Calculated band gap, surface energy and mean nearest-neighbour distance: films with (10-10) faces

This table covers 6 films with (10-10) faces. For each crystal it gives band gap, surface energy and mean nearest-neighbour distance, as calculated with r2SCAN+D4 in the unnamed code.

| crystal | crystal structure | film | band gap (eV) | surface energy (J/m²) | mean nearest-neighbour distance (Å) |
|---|---|---|---|---|---|
| CdS(10-10) | wurtzite | 10.7 Å | 1.881 | 0.5 | 2.480 |
| In2S3(10-10) | R-3c | 7.6 Å | 1.952 | 0.4 | 2.474 |
| LaCuO2(10-10) | R-3m | 7.8 Å | 0.000 | 1.8 | 1.894 |
| AlP(10-10) | wurtzite | 16.7 Å | 2.150 | 1.0 | 2.333 |
| GaCuO2(10-10) | R-3m | 6.0 Å | 0.000 | 2.0 | 1.827 |
| CdTe(10-10) | wurtzite | 12.1 Å | 1.693 | 0.3 | 2.781 |

Where the mean nearest-neighbour distance is larger, the surface energy is usually lower. The tendency fails for CdS(10-10) and In2S3(10-10). The mean nearest-neighbour distance is 2.480 Å for CdS(10-10) and 2.474 Å for In2S3(10-10). The surface energy is 0.5 J/m² for CdS(10-10) and 0.4 J/m² for In2S3(10-10), so that of CdS(10-10) is higher. The surface energy is highest for GaCuO2(10-10) (2.0 J/m²). It is lowest for CdTe(10-10) (0.3 J/m²).